**Films with (110) faces that contain sulfur: ionisation energy, electron affinity and band gap**

This table contains calculated ionisation energy, electron affinity and band gap for 9 films with (110) faces that contain sulfur. Method: r2SCAN. Program: VASP. Lattice parameters and atomic positions come from an earlier relaxation with PBEsol.

```json
[
  {"crystal": "CdS(110)", "crystal structure": "rock salt", "film": "13.3 Å", "ionisation energy (eV)": 5.072, "electron affinity (eV)": 4.9, "band gap (eV)": 0.18},
  {"crystal": "NiS2(110)", "crystal structure": "Pa-3", "film": "3.9 Å", "ionisation energy (eV)": 5.577, "electron affinity (eV)": 5.4, "band gap (eV)": 0.19},
  {"crystal": "Ti3Sn3Te2S10(110)", "crystal structure": "–", "film": "8 Å, Te at the surface", "ionisation energy (eV)": 5.749, "electron affinity (eV)": 5.5, "band gap (eV)": 0.26},
  {"crystal": "Zr3Sn3Te2S10(110)", "crystal structure": "–", "film": "8 Å, Te at the surface", "ionisation energy (eV)": 5.807, "electron affinity (eV)": 5.3, "band gap (eV)": 0.50},
  {"crystal": "MgCdS2(110)", "crystal structure": "P4/mmm", "film": "15.9 Å", "ionisation energy (eV)": 5.014, "electron affinity (eV)": 4.2, "band gap (eV)": 0.79},
  {"crystal": "TiSnS4(110)", "crystal structure": "–", "film": "8 Å, S at the surface", "ionisation energy (eV)": 6.311, "electron affinity (eV)": 5.5, "band gap (eV)": 0.86},
  {"crystal": "ZrSnS4(110)", "crystal structure": "–", "film": "8 Å, S at the surface", "ionisation energy (eV)": 6.407, "electron affinity (eV)": 5.2, "band gap (eV)": 1.18},
  {"crystal": "CaS(110)", "crystal structure": "rock salt", "film": "10.0 Å", "ionisation energy (eV)": 4.490, "electron affinity (eV)": 2.1, "band gap (eV)": 2.34},
  {"crystal": "KHS(110)", "crystal structure": "P2_1/m", "film": "9.5 Å", "ionisation energy (eV)": 4.814, "electron affinity (eV)": 0.9, "band gap (eV)": 3.87}
]
```

CaS(110) has the lowest ionisation energy in the table, at 4.490 eV. The highest ionisation energy, 6.407 eV, is found for ZrSnS4(110). The table shows a tendency for the ionisation energy to be higher in crystals whose electron affinity is larger. An exception is Ti3Sn3Te2S10(110): its electron affinity is larger than that of ZrSnS4(110) (5.5 eV against 5.2 eV), but its ionisation energy is lower (5.749 eV against 6.407 eV). Among the 4 crystals that contain tin, the ionisation energy averages 6.069 eV. The other crystals average 4.993 eV.